Computed densities of states near the Fermi level of selected crystals that contain tin

For 11 crystals that contain tin, the table lists densities of states near the Fermi level as calculated at the r2SCAN level in VASP. Before these calculations, I relaxed all structures with PBEsol. The mean atomic mass is not a calculated result but follows directly from the formula.

| crystal | structure | mean atomic mass (u) | DOS within 0.2 eV of the Fermi level (states/eV per atom) |
|---|---|---|---|
| Sr2RuSnO6 | P4/mmm | 49 | 0.171 |
| Ca2GaSn | Amm2 | 67 | 0.269 |
| SiGeSn | Imm2 | 73 | 0.049 |
| NiCuSn | I4/mmm | 80 | 0.396 |
| Ni3PdSn4 | Pm | 95 | 0.269 |
| CuAgSn | I4/mmm | 97 | 0.304 |
| GaAgSn | I4mm | 99 | 0.381 |
| Zr3Nb3SnSb | R3 | 99 | 1.232 |
| YRu3Sn2 | P6/mmm | 105 | 0.822 |
| RhSn | P6/mmm | 111 | 0.286 |
| ErHgSn | half-Heusler | 162 | 2.804 |

Crystals with a higher density of states near the Fermi level mostly have a higher mean atomic mass as well. NiCuSn and RhSn go against this: NiCuSn has the higher density of states near the Fermi level of the two (0.396 states/eV per atom against 0.286 states/eV per atom), yet its mean atomic mass is lower (80 u against 111 u).